## Point defects in crystals that contain tin and their calculated substitution energy, density of states near the Fermi level and change in volume per atom

Below are the substitution energy, density of states near the Fermi level and change in volume per atom of 12 point defects in crystals that contain tin. They were calculated with r2SCAN. The program was the unnamed code.

| crystal | crystal structure | defect | substitution energy (eV) | DOS within 0.4 eV of the Fermi level (states/eV per atom) | change in volume (%) |
|---|---|---|---|---|---|
| Si3Sn2 | R-3m | Al-doped, cell of 30 atoms | -0.521 | 0.09 | -1.4 |
| Si4Ge3SnC2 | Cm | Bi-doped, cell of 30 atoms | 1.817 | 0.09 | 2.5 |
| GeSn2Te4 | P-1 | Al-doped, cell of 35 atoms | -0.423 | 0.35 | -0.6 |
| CuSn2Sb3 | Cc | Ga-doped, cell of 36 atoms | -0.385 | 0.17 | -1.4 |
| Si3Ge3Sn2C2 | Cm | In-doped, cell of 30 atoms | -0.169 | 0.09 | -0.3 |
| PtSn2 | fluorite | Ni-doped, cell of 24 atoms | 1.015 | 0.34 | -1.3 |
| Si3Ge4Sn | Cm | Al-doped, cell of 32 atoms | 0.196 | 0.10 | 0.5 |
| V3Sn | Pm-3n | Mo-doped, cell of 32 atoms | -0.074 | 1.21 | 0.4 |
| Zn3Ag3Sn2 | Pmm2 | Bi-doped, cell of 32 atoms | 0.127 | 0.28 | 1.8 |
| ZrHfSn | P-62m | Ti-doped, cell of 27 atoms | -0.029 | 0.56 | -0.8 |
| Si3Sn | P2_1/m | Ga-doped, cell of 32 atoms | -0.898 | 0.12 | -1.6 |
| SiGeSn2 | P3m1 | In-doped, cell of 32 atoms | 0.006 | 0.11 | -0.3 |

Crystals with a larger change in volume per atom mostly have a higher substitution energy as well. Compare Mo-doped V3Sn with Ni-doped PtSn2. The change in volume per atom is larger for Mo-doped V3Sn (0.4 % against -1.3 %). The substitution energy is lower for Mo-doped V3Sn (-0.074 eV against 1.015 eV). This runs against the tendency. The defect energies are for neutral defects. The atoms involved are exchanged with the pure elements.